# Distance to the site's neighbours and change in volume per atom of point defects in crystals that contain arsenic

Calculated distance to the site's neighbours and change in volume per atom for 8 point defects in crystals that contain arsenic. Method: PET-OMat-S. Code: UPET.

| crystal | crystal structure | defect | mean distance to neighbours (Å) | change in volume (%) |
|---|---|---|---|---|
| Al5As2P3 | R3m | Sn-doped, cell of 40 atoms | 2.62 | 1.306 |
| Ca2Mg4Bi3As | P3m1 | 8.33% In | 3.29 | 1.149 |
| Zn2Sn2Sb3As | C2 | Te-doped, cell of 32 atoms | 2.89 | 0.731 |
| ZnGeAs2 | I-42d | 12.5% Ag, +3% biaxial strain in the (001) plane | 2.55 | 0.228 |
| Al3Ga3AsP5 | Pmm2 | S-doped, cell of 24 atoms | 2.48 | 0.138 |
| Al2In3AsP4 | Cm | Hg-doped, cell of 30 atoms | 2.59 | −0.048 |
| PdAs2 | Pa-3 | Cu-doped, cell of 24 atoms | 2.51 | −0.542 |
| Al3Ga2InAs6 | P3m1 | 4.17% C | 2.16 | −2.404 |

For distance to the site's neighbours, Ca2Mg4Bi3As with 8.33% In is at the top with 3.29 Å and Al3Ga2InAs6 with 4.17% C at the bottom with 2.16 Å. Sorting by distance to the site's neighbours roughly sorts by change in volume per atom too. A larger distance to the site's neighbours mostly goes with a larger change in volume per atom. Ca2Mg4Bi3As with 8.33% In is an exception with respect to Sn-doped Al5As2P3. Its distance to the site's neighbours is larger (3.29 Å against 2.62 Å), but its change in volume per atom is smaller (1.149 % against 1.306 %). Average distance to the site's neighbours: 2.46 Å over the 4 crystals that contain aluminium, 2.81 Å over all others.